### Films with (11-20) faces compared by work function and density of states near the Fermi level

Here 12 films with (11-20) faces appear with their work function and density of states near the Fermi level, each computed with PBEsol using VASP.

```
crystal,crystal structure,film,work function (eV),DOS within 0.2 eV of the Fermi level (states/eV per atom)
ZrTiN2(11-20),R-3m,9.3 Å,2.78,0.4
BaPdAs(11-20),P-6m2,6.5 Å,3.21,1.1
Zr2CS(11-20),P6_3/mmc,8.5 Å,3.24,0.5
TiCuO2(11-20),R-3m,8.7 Å,3.32,0.5
TiMoN2(11-20),P-6m2,7.0 Å,3.49,0.6
ZrV2CN2(11-20),P3m1,4.5 Å,3.69,0.7
Al3AsN2(11-20),P3m1,9.8 Å,3.92,0.1
LiCdSn(11-20),P6_3/mmc,4.8 Å,4.08,0.5
Cd5Ag3Au2(11-20),–,"8 Å, Au at the surface",4.36,0.4
Ta2W2CN3(11-20),P3m1,7.3 Å,4.65,0.4
PdTeSe(11-20),P3m1,7.8 Å,4.77,0.6
NiPtRu2(11-20),P3m1,5.4 Å,4.77,1.6
```

The table reveals no clear link between the density of states near the Fermi level and the work function.